Each of the 15 crystals of space group C2 in the table was calculated with PBEsol using VASP, and the columns give their volume per atom and band gap.

```
crystal,volume per atom (Å³),band gap (eV)
Li2TaNbO6,11.912,3.764
RbK3Ta4O12,15.896,3.590
AlGa3Cd2Se8,25.269,1.462
Sn2Se3S,29.558,1.148
CsLiMn3O6,12.814,1.070
Ga2Ag2Se3S,23.292,0.460
AlIn4SbAs2P2,26.918,0.340
Cu5Ag3O4,14.380,0.329
YSc6GaN8,11.429,0.210
GaIn2Sb2As,24.559,0.000
ZrHfN2,11.565,0.000
Ta4Ru3Os,15.684,0.000
VInAs,17.571,0.000
Cd2Cu2Ag2GeSnSe8,24.872,0.000
ZrHfSi3Ge,16.330,0.000
```

In volume per atom, RbK3Ta4O12 and Ta4Ru3Os hardly differ (15.896 Å³ against 15.684 Å³). In band gap, however, they are well apart, at 3.590 eV and 0.000 eV. No clear trend links the volume per atom to the band gap among the entries listed. The 3 crystals that contain tantalum have a mean band gap of 2.451 eV, compared with 0.418 eV for the rest.